### Results for silicon vacancies: defect formation energy, density of states near the Fermi level, outward shift of the neighbours and maximum shift of a host atom

The table below lists the defect formation energy, density of states near the Fermi level, outward shift of the neighbours and maximum shift of a host atom of 7 silicon vacancies. All values were calculated with PBE in VASP 6.6.1.

```
crystal,crystal structure,defect,defect formation energy (eV),DOS within 0.4 eV of the Fermi level (states/eV per atom),mean outward shift of neighbours (Å),max. shift of a host atom (Å)
HfCo2Si2,I4/mmm,"Si vacancy, −1.5% biaxial strain in the (001) plane, cell of 24 atoms",3.27,0.71,-0.149,0.20
TaPt4MoSi6,Pm,"Si vacancy (site 1 of 6), cell of 23 atoms",2.53,0.37,-0.027,0.18
ZrTiSi4,F222,"Si vacancy (next to 9 Si, 2 Ti and 3 Zr), cell of 35 atoms",2.31,0.44,-0.012,0.09
Hf5Si3,P6_3/mcm,"Si vacancy, cell of 31 atoms",3.90,0.60,0.000,0.10
PdPt2IrSi4,Pm,"Si vacancy (site 1 of 4), cell of 31 atoms",1.52,0.27,0.007,0.11
SrSi2,I4_1/amd,"Si vacancy, cell of 29 atoms",0.05,0.34,0.066,0.13
Si8GeC7,Pm,"Si vacancy (site 4 of 8), cell of 31 atoms",4.36,0.13,0.305,0.45
```

Of the crystals in the table, the Si vacancy in Si8GeC7 has the largest outward shift of the neighbours, at 0.305 Å, and the Si vacancy in HfCo2Si2 has the smallest, at -0.149 Å. Across most of the table, the crystals with a larger outward shift of the neighbours are the ones with a lower density of states near the Fermi level. This does not hold for the Si vacancy in Hf5Si3 and the Si vacancy in TaPt4MoSi6. Although the Si vacancy in Hf5Si3 has the larger outward shift of the neighbours of the two (0.000 Å against -0.027 Å), its density of states near the Fermi level is higher, at 0.60 states/eV per atom against 0.37 states/eV per atom. The defect energies are given for neutral defects, with atoms exchanged with the pure elements.